Results for crystals of two elements: volume per atom and density

This table holds calculated values of volume per atom and density for 11 crystals of two elements. The calculations used PBE and were run in VASP. Unlike the other columns, the mean atomic mass comes from the formula and not from the calculations.

\begin{tabular}{lrrrr}
\hline
crystal & structure & volume per atom (Å³) & density (g/cm³) & mean atomic mass (u) \\
\hline
PdSb3 & Cu3Au type & 24.0 & 8.15 & 117.93 \\
WS2 & P1 & 21.0 & 6.54 & 82.65 \\
Ga4P & P-43m & 20.9 & 4.94 & 61.97 \\
Sc7As & P4/mmm & 22.6 & 3.58 & 48.70 \\
Al3Pd & Immm & 20.0 & 3.89 & 46.84 \\
Ni3N2 & P6/mmm & 13.4 & 5.07 & 40.82 \\
LaO4 & Im-3m & 16.8 & 4.02 & 40.58 \\
Mg3S2 & R-3m & 22.7 & 2.00 & 27.41 \\
Al5H & P6/mmm & 18.4 & 2.04 & 22.65 \\
Al4N3 & Pm & 11.8 & 3.02 & 21.42 \\
B5P3 & I4/mmm & 8.9 & 3.41 & 18.37 \\
\hline
\end{tabular}

The density is highest for PdSb3 at 8.15 g/cm³ and lowest for Mg3S2 at 2.00 g/cm³. Crystals with a higher mean atomic mass mostly have a higher density as well.

Mg3S2 and B5P3 go against this tendency. Mg3S2 has the higher mean atomic mass (27.41 u against 18.37 u), yet its density, 2.00 g/cm³, is lower than that of B5P3, 3.41 g/cm³. Despite its heavier atoms, Mg3S2 has a lower density than B5P3, because each atom in Mg3S2 occupies 22.7 Å³ while each atom in B5P3 occupies 8.9 Å³. Crystals that contain aluminium (3 in the table) reach a mean density of 2.98 g/cm³, compared with 4.71 g/cm³ for the rest.